The density of states near the Fermi level and defect formation energy of titanium vacancies

Listed are 9 titanium vacancies with their density of states near the Fermi level and defect formation energy, each calculated with PBEsol in VASP 6.6.1.

```json
[
  {"crystal": "Ti2CN", "crystal structure": "C2/m", "defect": "Ti vacancy (next to 3 C and 3 N), cell of 31 atoms", "DOS within 0.4 eV of the Fermi level (states/eV per atom)": 0.231, "defect formation energy (eV)": 6.02},
  {"crystal": "Ti3W3C5", "crystal structure": "Cm", "defect": "Ti vacancy (site 1 of 2), cell of 32 atoms", "DOS within 0.4 eV of the Fermi level (states/eV per atom)": 0.327, "defect formation energy (eV)": 5.20},
  {"crystal": "Zr2TiN3", "crystal structure": "P-3m1", "defect": "Ti vacancy, cell of 23 atoms", "DOS within 0.4 eV of the Fermi level (states/eV per atom)": 0.309, "defect formation energy (eV)": 3.94},
  {"crystal": "ZrTi3Si4", "crystal structure": "Pm", "defect": "Ti vacancy (site 3 of 3), cell of 31 atoms", "DOS within 0.4 eV of the Fermi level (states/eV per atom)": 0.469, "defect formation energy (eV)": 3.68},
  {"crystal": "ZrTi2N3", "crystal structure": "I4/mmm", "defect": "Ti vacancy, cell of 29 atoms", "DOS within 0.4 eV of the Fermi level (states/eV per atom)": 0.302, "defect formation energy (eV)": 3.11},
  {"crystal": "ZrTiH2", "crystal structure": "Pmmm", "defect": "Ti vacancy, cell of 31 atoms", "DOS within 0.4 eV of the Fermi level (states/eV per atom)": 0.603, "defect formation energy (eV)": 2.74},
  {"crystal": "Ti4Si3Ge", "crystal structure": "P2/m", "defect": "Ti vacancy (site 1 of 2), cell of 31 atoms", "DOS within 0.4 eV of the Fermi level (states/eV per atom)": 0.632, "defect formation energy (eV)": 1.87},
  {"crystal": "Zr3Ti2Al", "crystal structure": "R32", "defect": "Ti vacancy, cell of 23 atoms", "DOS within 0.4 eV of the Fermi level (states/eV per atom)": 1.291, "defect formation energy (eV)": 1.75},
  {"crystal": "Ti3Se4", "crystal structure": "P6_3/m", "defect": "Ti vacancy, cell of 27 atoms", "DOS within 0.4 eV of the Fermi level (states/eV per atom)": 0.617, "defect formation energy (eV)": -0.15}
]
```

On the whole, the density of states near the Fermi level falls as the defect formation energy rises, though not in every case. A counterexample is the Ti vacancy in Ti3W3C5, whose defect formation energy of 5.20 eV is higher than the 3.11 eV of the Ti vacancy in ZrTi2N3, while its density of states near the Fermi level, 0.327 states/eV per atom, is higher than the 0.302 states/eV per atom found for the Ti vacancy in ZrTi2N3. No crystal in the table exceeds the defect formation energy of the Ti vacancy in Ti2CN (6.02 eV), and none falls below that of the Ti vacancy in Ti3Se4 (-0.15 eV). The mean defect formation energy is 4.36 eV for the 3 crystals that contain nitrogen and 2.52 eV for all others.